Table of density and lattice parameter c for crystals of the NiAs type that contain selenium

All values in the table below are results of calculations with PBE+D3(BJ) in VASP. They give the density and lattice parameter c of 8 crystals of the NiAs type that contain selenium.

```
crystal	density (g/cm³)	c (Å)
AuSe	11.067	5.728
HgSe	9.731	6.926
BiSe	8.930	8.393
CuSe	7.202	5.217
CdSe	6.912	6.632
InSe	6.423	7.257
ZnSe	6.410	6.101
GaSe	5.995	6.698
```

Of all crystals listed, BiSe has the largest lattice parameter c (8.393 Å) and CuSe the smallest (5.217 Å). No systematic dependence of the lattice parameter c on the density can be discerned among the crystals listed. For ZnSe 6.101 Å, CdSe 6.632 Å, HgSe 6.926 Å, in which one element moves down its group, each step brings an increase in lattice parameter c.